Comparing crystals that contain aluminium by minimum optical phonon frequency, Fermi velocity, maximum zone-centre phonon frequency without LO shift and mean nearest-neighbour distance

Here are 7 crystals that contain aluminium with their minimum optical phonon frequency, Fermi velocity, maximum zone-centre phonon frequency without LO shift and mean nearest-neighbour distance. Every value comes from a PBEsol calculation run in GPAW.

```
crystal,min. optical phonon at Γ (cm⁻¹),mean Fermi velocity (×10⁵ m/s),"max. phonon at Γ, no LO shift (cm⁻¹)",mean nearest-neighbour distance (Å)
LiAl2Rh (Heusler),212,8.14,456,2.599
AlRe2 (I4/mmm),208,4.90,349,2.627
AlInSi (half-Heusler),167,9.71,217,2.757
NbAlRu2 (P4/mmm),157,4.48,373,2.645
Al2CuRh (P4/mmm),131,7.13,368,2.574
AlAg (Fd-3m),111,8.70,231,2.790
AlHg (WC type),72,12.99,210,2.922
```

No crystal in the table exceeds the Fermi velocity of AlHg, at 12.99 ×10⁵ m/s, and none falls below that of NbAlRu2, at 4.48 ×10⁵ m/s. Crystals with a higher maximum zone-centre phonon frequency without LO shift tend to have a lower Fermi velocity, though not in every case. Not every crystal fits. LiAl2Rh has a maximum zone-centre phonon frequency without LO shift of 456 cm⁻¹ and AlRe2 one of 349 cm⁻¹, so the maximum zone-centre phonon frequency without LO shift of LiAl2Rh is higher. Yet the Fermi velocity of LiAl2Rh is higher: 8.14 ×10⁵ m/s against 4.90 ×10⁵ m/s.